## Screening crystals of space group P-3m1 by Fermi velocity and formation energy

This screening covered 6 crystals of space group P-3m1. Their Fermi velocity and formation energy were computed with AM05 in Quantum ESPRESSO and are collected in the table.

```
crystal  mean Fermi velocity (×10⁵ m/s)  formation energy (eV/atom)
FeCoNi2                             3.0                       0.005
FeNi2Pt                             3.0                       0.003
Al2CuPd                             8.2                      -0.280
Al2CuPt                             8.6                      -0.413
Al2CuAu                             9.7                      -0.178
Al2CuAg                            10.0                       0.039
```

At the two ends of the formation energy range stand Al2CuAg, at the top with 0.039 eV/atom, and Al2CuPt, at the bottom with -0.413 eV/atom. Knowing the formation energy of a crystal in this set tells us little about its Fermi velocity.